This section reports calculated electron affinity and band gap for 9 films with (110) faces. All values come from PBEsol calculations carried out in SIESTA. Structural relaxation was carried out separately, with PBE, before the present calculations were run.

```
crystal        crystal structure    film  electron affinity (eV)  band gap (eV)
In2Ge2O7(110)               C2/m  10.6 Å                     5.9            1.3
In2Si2O7(110)               C2/m  10.5 Å                     5.2            1.9
ScN(110)               rock salt   6.4 Å                     2.4            0.9
GaAs(110)            zinc blende   6.1 Å                     4.7            0.3
GaP(110)             zinc blende  11.7 Å                     4.1            1.1
Al2O3(110)                  C2/m   8.6 Å                     3.4            3.1
Ba3ZnP2S(110)             P4/mmm  16.5 Å                     2.3            0.6
AlCuS2(110)                I-42d   3.8 Å                     3.1            2.9
GaN(110)             zinc blende   4.8 Å                     4.3            1.2
```

In this table the electron affinity and the band gap vary without any obvious connection to one another.